# Calculated maximum gap near the Fermi level and distance to the site's neighbours of selenium-doped crystals

For 10 selenium-doped crystals, maximum gap near the Fermi level and distance to the site's neighbours were computed at the PBE level using VASP 6.6.1 and are summarized in the table.

| crystal | crystal structure | defect | max. gap near the Fermi level (eV) | mean distance to neighbours (Å) |
|---|---|---|---|---|
| Al3Sb2As | P3m1 | Se-doped, cell of 36 atoms | 0.30 | 2.6029 |
| Al2Ga3InN6 | P3m1 | Se-doped, cell of 36 atoms | 0.31 | 2.4807 |
| KFeS2 | C2/c | Se-doped, cell of 32 atoms | 0.55 | 2.3503 |
| Al2SbAs | R3m | Se-doped, cell of 28 atoms | 0.68 | 2.5848 |
| LiBeAs | P4/nmm | Se-doped, cell of 24 atoms | 0.90 | 2.4642 |
| CdS | wurtzite | Se-doped, cell of 36 atoms | 1.06 | 2.6602 |
| AlGaInP3 | Imm2 | Se-doped, cell of 30 atoms | 1.24 | 2.6433 |
| Al5Sb2As3 | C2 | Se-doped, cell of 30 atoms | 1.27 | 2.6086 |
| Ca2ZrHfS6 | R3 | Se-doped, cell of 30 atoms | 1.52 | 2.8372 |
| Na3ICl2 | P-3m1 | Se-doped, +2.4% biaxial strain in the (0001) plane, cell of 24 atoms | 2.57 | 3.0880 |

Crystals with a larger maximum gap near the Fermi level tend to have a larger distance to the site's neighbours. Se-doped LiBeAs deviates from this trend: its maximum gap near the Fermi level (0.90 eV) exceeds that of Se-doped Al3Sb2As (0.30 eV), yet its distance to the site's neighbours (2.4642 Å) is smaller than that of Se-doped Al3Sb2As (2.6029 Å). A further deviation occurs for Se-doped Al5Sb2As3 and Se-doped CdS. With maximum gap near the Fermi level values of 1.27 eV and 1.06 eV, Se-doped Al5Sb2As3 has the larger maximum gap near the Fermi level, yet its distance to the site's neighbours (2.6086 Å) is smaller than that of Se-doped CdS (2.6602 Å). Se-doped Na3ICl2 has the largest maximum gap near the Fermi level in the table (2.57 eV), and Se-doped Al3Sb2As has the smallest maximum gap near the Fermi level (0.30 eV).